## Calculated basal-plane product of resistivity and mean free path, mean nearest-neighbour distance and basal-plane Drude plasma energy: crystals of space group R-3m that contain molybdenum

In VASP, we ran PBEsol calculations on 11 crystals of space group R-3m that contain molybdenum. The table holds the resulting basal-plane product of resistivity and mean free path, mean nearest-neighbour distance and basal-plane Drude plasma energy. Unlike the other columns, the mean atomic mass comes straight from the formula and not from the calculations.

```
crystal  basal-plane product of resistivity and mean free path (×10⁻¹⁶ Ω m²)  mean nearest-neighbour distance (Å)  basal-plane Drude plasma energy (eV)  mean atomic mass (u)
VMoC2                                                                   6.00                                2.098                                   6.8                  42.7
ZrMoSi2                                                                11.14                                2.532                                   4.4                  60.8
Ti3Mo2                                                                 10.24                                2.627                                   3.9                  67.1
TiMo3                                                                   7.76                                2.691                                   6.7                  83.9
NbMo3                                                                   8.19                                2.736                                   7.5                  95.2
RuMo                                                                    4.19                                2.728                                   9.3                  98.5
TaMo3                                                                   9.13                                2.736                                   7.1                 117.2
Ta2Mo3                                                                  8.24                                2.725                                   6.8                 129.9
W3Mo2                                                                   7.28                                2.723                                   7.9                 148.7
W3Mo                                                                    7.80                                2.728                                   7.7                 161.9
W4Mo                                                                    7.81                                2.729                                   7.7                 166.3
```

The basal-plane Drude plasma energy ranges from 3.9 eV for Ti3Mo2 to 9.3 eV for RuMo. In most cases, the crystals whose basal-plane Drude plasma energy is higher are also those whose mean atomic mass is higher. Not every pair fits. Take NbMo3 (basal-plane Drude plasma energy 7.5 eV, mean atomic mass 95.2 u) and Ta2Mo3 (basal-plane Drude plasma energy 6.8 eV, mean atomic mass 129.9 u): NbMo3 has the higher basal-plane Drude plasma energy, yet its mean atomic mass is lower.